# Computed band gap, electron affinity and ionisation energy for films that contain calcium

Each of the 14 films that contain calcium below is given with its band gap, electron affinity and ionisation energy. These were calculated with HSE06@PBE in GPAW. The structures were not relaxed with the method used here. They were relaxed with PBE first.

| crystal | crystal structure | film | band gap (eV) | electron affinity (eV) | ionisation energy (eV) |
|---|---|---|---|---|---|
| CaCd2As2(11-20) | P-3m1 | 6.7 Å | 0.700 | 4.0 | 4.71 |
| Ca2PbO4(010) | Pbam | 14.9 Å | 2.679 | 3.5 | 6.17 |
| Ca2Zn2SeS3(11-20) | P3m1 | 4.2 Å | 3.737 | 2.6 | 6.34 |
| CaMg2Sb2(0001) | P-3m1 | 15.2 Å | 1.894 | 2.4 | 4.26 |
| SrCaGe(001) | Pnma | 9.2 Å | 0.429 | 2.3 | 2.72 |
| CaMgF4(010) | Cmmm | 10.7 Å | 7.784 | 2.0 | 9.83 |
| CaSe(001) | rock salt | 11.9 Å | 3.378 | 2.0 | 5.42 |
| SrCaBr4(11-20) | R-3m | 5.2 Å | 4.997 | 2.0 | 7.03 |
| BaCaCl4(110) | – | 10 Å, Ca at the surface | 5.650 | 1.9 | 7.55 |
| Ca2NCl(11-20) | P-3m1 | 3.6 Å | 1.762 | 1.7 | 3.45 |
| KCaCO3F(11-20) | P-6m2 | 10.3 Å | 5.654 | 1.4 | 7.09 |
| CaHfO2F2(11-20) | R3m | 3.7 Å | 5.719 | 1.4 | 7.09 |
| CaBe2CS(11-20) | P3m1 | 6.9 Å | 2.677 | 1.3 | 3.99 |
| CaO(001) | rock salt | 14.5 Å | 4.324 | 1.0 | 5.34 |

Of these crystals, CaMgF4(010) has the largest band gap, at 7.784 eV. SrCaGe(001) has the smallest band gap, at 0.429 eV. Where the ionisation energy is higher, the band gap is mostly larger as well.

An exception is CaCd2As2(11-20). It has a higher ionisation energy than CaBe2CS(11-20) (4.71 eV and 3.99 eV), yet a smaller band gap (0.700 eV and 2.677 eV). The table can be split by whether the crystals contain fluorine. The 3 that do have a mean band gap of 6.386 eV. The others have a mean of 2.930 eV.